**Results: density of states near the Fermi level and formation energy of crystals of space group P-6m2**

The values of density of states near the Fermi level and formation energy shown here for 7 crystals of space group P-6m2 come from PBEsol calculations carried out in GPAW 26.7.0. The mean atomic mass depends only on the formula, so it is not an outcome of the calculations.

<table>
<tr><th>crystal</th><th>DOS within 0.2 eV of the Fermi level (states/eV per atom)</th><th>formation energy (eV/atom)</th><th>mean atomic mass (u)</th></tr>
<tr><td>SrAg4CS</td><td>0.2</td><td>0.5029</td><td>80.5</td></tr>
<tr><td>Si2GeSn</td><td>0.1</td><td>0.1140</td><td>61.9</td></tr>
<tr><td>Ti2P4S</td><td>0.7</td><td>-0.1165</td><td>36.0</td></tr>
<tr><td>CuAuSn2</td><td>0.3</td><td>-0.1561</td><td>124.5</td></tr>
<tr><td>CoPd2RuGe2</td><td>0.8</td><td>-0.2150</td><td>86.4</td></tr>
<tr><td>Lu2Sc2Si3</td><td>0.7</td><td>-0.3379</td><td>74.9</td></tr>
<tr><td>ScNbBr2N2</td><td>0.7</td><td>-0.8992</td><td>54.3</td></tr>
</table>

The density of states near the Fermi level is highest for CoPd2RuGe2 and lowest for Si2GeSn, at 0.8 states/eV per atom and 0.1 states/eV per atom respectively. There is a general tendency here: where the density of states near the Fermi level is higher, the formation energy is usually lower. This does not hold for CoPd2RuGe2 and ScNbBr2N2. The density of states near the Fermi level of CoPd2RuGe2 is higher (0.8 states/eV per atom against 0.7 states/eV per atom), but its formation energy of -0.2150 eV/atom is higher than the -0.8992 eV/atom of ScNbBr2N2.